For 7 crystals of space group I-42m we have calculated the formation energy, maximum atomic spin moment and volume per atom with PBE+U, and the runs were done in VASP. The results are tabulated below. Mean atomic masses are worked out from the formulae alone and are not part of the computed results.

\begin{tabular}{lrrrr}
\hline
crystal & formation energy (eV/atom) & mean atomic mass (u) & max. spin moment of an atom (μB) & volume per atom (Å³) \\
\hline
Gd4Cu5P7 & -0.799 & 73 & 6.90 & 17.35 \\
CaNi2B2O6 & -2.374 & 25 & 1.77 & 12.12 \\
SrCo2B2O6 & -2.405 & 29 & 2.70 & 13.15 \\
ScNi2F8 & -2.793 & 29 & 1.95 & 11.26 \\
BaMn2Ga2O6 & -2.144 & 44 & 4.59 & 17.95 \\
GdRe4Si6 & -0.106 & 97 & 6.89 & 17.44 \\
GdRh4Ge4Sn2 & -0.574 & 100 & 6.91 & 19.19 \\
\hline
\end{tabular}

Maximum atomic spin moment and mean atomic mass broadly go together here: a larger maximum atomic spin moment usually comes with a higher mean atomic mass. Compare Gd4Cu5P7 and GdRe4Si6. Although Gd4Cu5P7 has the larger maximum atomic spin moment (6.90 μB, with 6.89 μB for GdRe4Si6), its mean atomic mass is lower, at 73 u against 97 u. The largest maximum atomic spin moment in the table belongs to GdRh4Ge4Sn2 (6.91 μB), and the smallest to CaNi2B2O6 (1.77 μB). Splitting the table, the 3 crystals that contain gadolinium average 6.90 μB in maximum atomic spin moment, and the rest average 2.75 μB.